# Data on crystals that contain sulfur: minimum direct gaps

Calculations with PBE in ABINIT provided the minimum direct gaps for the 17 crystals that contain sulfur in the following table. Geometries come from an earlier relaxation with PBEsol. No calculation is needed for the mean atomic mass, which is determined by the formula.

| crystal | structure | minimum direct gap (eV) | mean atomic mass (u) |
|---|---|---|---|
| CuBS2 | I-42d | 1.687 | 34.6 |
| Mg2SeS | R3m | 2.746 | 39.9 |
| SrMgSO | R3m | 2.379 | 40.0 |
| AlGa2InS6 | R3 | 1.166 | 47.4 |
| KYS2 | R-3m | 2.982 | 48.0 |
| ZnS | wurtzite | 2.276 | 48.7 |
| MgCdS2 | P3m1 | 1.882 | 50.2 |
| KAg2PS4 | I-42m | 1.759 | 51.8 |
| Al2PbS4 | Cccm | 2.683 | 55.6 |
| CdZnS2 | P3m1 | 1.396 | 60.5 |
| CdZnS2 | P-6m2 | 0.913 | 60.5 |
| BaAg2GeS4 | I-42m | 1.020 | 69.2 |
| ZnCd5Se4S2 | P3m1 | 0.694 | 84.0 |
| Cd2SeS | R3m | 0.710 | 84.0 |
| Cd5Te4S | R3m | 0.354 | 110.5 |
| Pb2SeS | P3m1 | 1.145 | 131.4 |
| Pb4Se3S | Imma | 0.209 | 137.2 |

For minimum direct gap, the extremes are KYS2 with 2.982 eV and Pb4Se3S with 0.209 eV. Crystals with a higher mean atomic mass mostly have a smaller minimum direct gap. One case against the tendency: Al2PbS4, with a higher mean atomic mass than CuBS2 (55.6 u against 34.6 u), has a minimum direct gap of 2.683 eV, which is larger than the 1.687 eV of CuBS2. With almost equal mean atomic mass, 47.4 u for AlGa2InS6 and 48.0 u for KYS2, the two differ clearly in minimum direct gap: 1.166 eV against 2.982 eV. Split by whether they contain magnesium, the crystals give mean values of minimum direct gap of 2.336 eV for the 3 that do and 1.357 eV for those that do not.